**Formation energy and mean nearest-neighbour distance of crystals that contain germanium**

Below are 8 crystals that contain germanium. The columns give their formation energy and mean nearest-neighbour distance. These values come from MACE-MPA-0 calculations in MACE 0.3.16. The mean atomic mass does not come from the calculations. The formula fixes it.

```
crystal             mean atomic mass (u)  formation energy (eV/atom)  mean nearest-neighbour distance (Å)
InGe2Sb3Se8 (C222)                  89.8                      -0.204                                2.813
Pd2SiGe (Cm)                        78.4                      -0.496                                2.487
ScInGeSe4 (I-4m2)                   78.3                      -0.755                                2.747
Ru8Si7Ge (Cm)                       67.4                      -0.554                                2.461
ZnGeBi2O6 (R3)                      65.2                      -1.523                                2.027
Si7Ge3 (R3m)                        41.4                       0.010                                2.383
SiGeO4 (P1)                         27.5                      -2.382                                1.673
SiGeO4 (P6_3)                       27.5                      -2.362                                1.647
```

The mean atomic mass mostly grows with the mean nearest-neighbour distance. A few crystals may break this pattern. ScInGeSe4 and Pd2SiGe go against this tendency. ScInGeSe4 has the larger mean nearest-neighbour distance, 2.747 Å against 2.487 Å. Yet its mean atomic mass is lower, 78.3 u against 78.4 u. The largest mean nearest-neighbour distance belongs to InGe2Sb3Se8, with 2.813 Å. The smallest belongs to SiGeO4 (P6_3), with 1.647 Å.